Table of density, mean nearest-neighbour distance and bulk modulus for crystals that contain selenium

The table below lists the density, mean nearest-neighbour distance and bulk modulus of 14 crystals that contain selenium, all calculated with revPBE+D3(BJ) in CP2K.

```
crystal       structure  density (g/cm³)  mean nearest-neighbour distance (Å)  bulk modulus (GPa)
Cd2HgSe2S         I-4m2             6.20                                 2.60               53.68
Cd4TeSe3          P-43m             5.68                                 2.67               49.45
Cd3Hg2SeS4          R3m             6.05                                 2.55               56.69
Zn2Cd3SeS4          R3m             4.84                                 2.44               62.42
Cd2HgTe2Se        I-4m2             6.49                                 2.74               45.41
Zn2Hg2SeS3         P3m1             6.39                                 2.41               61.22
AgSe3             Im-3m             7.05                                 2.73               82.40
Cd2TeSe           P-4m2             5.74                                 2.70               47.14
AgTe2Se          I4/mmm             7.38                                 2.88               69.07
AgTeSe2          I4/mmm             7.24                                 2.82               76.09
Zn2SeS            P-4m2             4.84                                 2.36               72.73
CdSe        zinc blende             5.60                                 2.64               52.19
CdHgTeSe           P3m1             6.85                                 2.70               45.28
Cd4Te3Se          P-43m             5.80                                 2.72               45.28
```

A plot of the density against the bulk modulus would show the points scattered without a clear trend. Compare Zn2Cd3SeS4 and Zn2Hg2SeS3: their bulk modulus is almost the same (62.42 GPa and 61.22 GPa), but their density clearly differs, 4.84 g/cm³ against 6.39 g/cm³. Averaged over the 3 crystals that contain silver, the bulk modulus comes to 75.85 GPa, compared with 53.77 GPa for the rest of the table.